## Calculated elastic constant C11, shear modulus and Debye temperature of crystals that contain gallium

For 8 crystals that contain gallium, the elastic constant C11, shear modulus and Debye temperature were calculated with MACE-MPA-0+D3(BJ) using MACE, and the results are given below.

| crystal | structure | C11 (GPa) | shear modulus (GPa) | elastic Debye temperature (K) |
|---|---|---|---|---|
| Al5GaN6 | P3m1 | 362 | 108.5 | 807.63 |
| ScAlGaN3 | P3m1 | 447 | 123.4 | 754.48 |
| ScAlGa2N4 | P-42m | 248 | 77.8 | 594.29 |
| ScGa3O6 | R3 | 330 | 78.0 | 569.27 |
| GaP | zinc blende | 119 | 39.4 | 376.71 |
| Ga4SbAs2P | P3m1 | 108 | 33.2 | 295.34 |
| GaIn3Sb2As2 | P-4m2 | 86 | 20.4 | 205.48 |
| GaBi3O6 | R3 | 160 | 17.4 | 191.91 |

- The highest elastic constant C11 in the table belongs to ScAlGaN3 (447 GPa), the lowest to GaIn3Sb2As2 (86 GPa).
- The elastic constant C11 generally follows the shear modulus: a higher shear modulus mostly comes with a higher elastic constant C11.
- Against this tendency, Ga4SbAs2P combines a higher shear modulus than GaBi3O6 (33.2 GPa against 17.4 GPa) with an elastic constant C11 that is lower (108 GPa against 160 GPa).